We list 13 point defects in crystals that contain nitrogen in the table below. Each row shows the maximum shift of a host atom and defect formation energy of one crystal. These values were computed with PET-OMat-S in UPET.

| crystal | crystal structure | defect | max. shift of a host atom (Å) | defect formation energy (eV) |
|---|---|---|---|---|
| Hf5SiN8 | F-43m | Hf vacancy (4-fold site), cell of 27 atoms | 0.106 | 11.53 |
| CdGeAsN | P3m1 | N interstitial, cell of 37 atoms | 0.938 | 1.33 |
| AlGa4InN6 | P3m1 | Al-on-Ga antisite (site 1 of 4), cell of 36 atoms | 0.059 | −1.83 |
| Al2B3N5 | Cm | N vacancy (site 5 of 5), cell of 29 atoms | 0.715 | 6.20 |
| Ge4SN4O | Cm | Ge interstitial, cell of 31 atoms | 0.653 | 2.83 |
| GaAl3N4 | P-43m | N vacancy, cell of 31 atoms | 0.116 | 3.89 |
| V3CN2 | P-3m1 | V vacancy (next to 6 N), cell of 23 atoms | 0.123 | 1.52 |
| AlIn2N3 | Cmc2_1 | N vacancy (next to 2 Al and 2 In), cell of 23 atoms | 0.213 | 2.46 |
| Ga3In2N5 | R3m | N vacancy (site 2 of 5), cell of 29 atoms | 0.227 | 2.17 |
| In3SbPN | P3m1 | P-on-Sb antisite, cell of 24 atoms | 0.357 | −0.52 |
| Al3InN4 | P3m1 | In vacancy, cell of 31 atoms | 0.150 | 4.97 |
| Ga2InSbN2 | Imm2 | Sb-on-In antisite, cell of 30 atoms | 0.069 | 0.35 |
| AlBN2 | R3m | N vacancy (next to 1 B), cell of 27 atoms | 0.290 | 3.44 |

The Hf vacancy in Hf5SiN8 has the highest defect formation energy in the table, at 11.53 eV. The Al-on-Ga antisite in AlGa4InN6 has the lowest, at −1.83 eV. In this table, the maximum shift of a host atom and the defect formation energy show no clear relation. The mean defect formation energy is 1.27 eV for the 6 crystals that contain indium. It is 4.39 eV for all other crystals. The defects are neutral. Their energies are for atoms exchanged with the pure elements.